# Crystals of space group Cmmm, calculated maximum zone-centre phonon frequency without LO shift, minimum optical phonon frequency and lattice parameter a

For 8 crystals of space group Cmmm, the maximum zone-centre phonon frequency without LO shift, minimum optical phonon frequency and lattice parameter a below were calculated with SevenNet-l3i5+D3(BJ) using SevenNet. Unlike the other columns, the mean atomic mass comes from the formula alone.

| crystal | max. phonon at Γ, no LO shift (cm⁻¹) | min. optical phonon at Γ (cm⁻¹) | a (Å) | mean atomic mass (u) |
|---|---|---|---|---|
| AlCuF4 | 625 | 27 | 6.7770 | 27.75 |
| GePbO4 | 677 | 73 | 6.6469 | 57.30 |
| BiSbO4 | 688 | 76 | 7.1311 | 65.79 |
| Ti2SnPb3O9 | 760 | -143 | 5.6518 | 65.34 |
| SiGeSn2O8 | 792 | 120 | 6.3992 | 38.84 |
| TiSiO4 | 816 | 170 | 6.2449 | 23.32 |
| HfSiO4 | 822 | 152 | 6.3765 | 45.10 |
| SnSiO4 | 822 | 136 | 6.3014 | 35.13 |

A higher maximum zone-centre phonon frequency without LO shift tends to go with a higher minimum optical phonon frequency. Against this, Ti2SnPb3O9 has a higher maximum zone-centre phonon frequency without LO shift than GePbO4 (760 cm⁻¹ against 677 cm⁻¹) but a lower minimum optical phonon frequency (-143 cm⁻¹ against 73 cm⁻¹). The 4 crystals that contain silicon have a mean minimum optical phonon frequency of 144 cm⁻¹, the others one of 8 cm⁻¹. The minimum optical phonon frequency is highest for TiSiO4 and lowest for Ti2SnPb3O9, at 170 cm⁻¹ and -143 cm⁻¹. Phonon frequencies listed as negative are imaginary. A structure with such a mode is not stable in the form given.